### Table of Fermi velocities for crystals of space group P-3m1 that contain tin

Below are calculated values of Fermi velocities for 12 crystals of space group P-3m1 that contain tin. The calculations used PBEsol in FLEUR. Unlike the other columns, the mean atomic mass follows directly from the formula.

| crystal | mean Fermi velocity (×10⁵ m/s) | mean atomic mass (u) |
|---|---|---|
| InCuSn2 | 9.270 | 104 |
| ZnNiSn2 | 8.878 | 90 |
| SiSn | 4.557 | 73 |
| CoPdSn2 | 6.248 | 101 |
| CdAuSn2 | 8.378 | 137 |
| InAuSn2 | 9.323 | 137 |
| CuPtSn2 | 9.125 | 124 |
| GeSn | 4.786 | 96 |
| InAgSn2 | 8.963 | 115 |
| CuAuSn2 | 11.322 | 124 |
| SnP | 4.936 | 75 |
| InPdSn2 | 7.331 | 115 |

CuAuSn2 has the highest Fermi velocity in the table, at 11.322 ×10⁵ m/s. SiSn has the lowest, at 4.557 ×10⁵ m/s. A higher Fermi velocity usually goes with a higher mean atomic mass here. This is a tendency, not a strict rule. InCuSn2 and CdAuSn2 do not fit the tendency. The Fermi velocity is 9.270 ×10⁵ m/s for InCuSn2 and 8.378 ×10⁵ m/s for CdAuSn2. The mean atomic mass is 104 u for InCuSn2 and 137 u for CdAuSn2, so the mean atomic mass of InCuSn2 is lower. One more exception comes from ZnNiSn2 and CoPdSn2. Although the Fermi velocity of ZnNiSn2 is higher at 8.878 ×10⁵ m/s, compared with 6.248 ×10⁵ m/s for CoPdSn2, the mean atomic mass of ZnNiSn2 is lower at 90 u, compared with 101 u for CoPdSn2.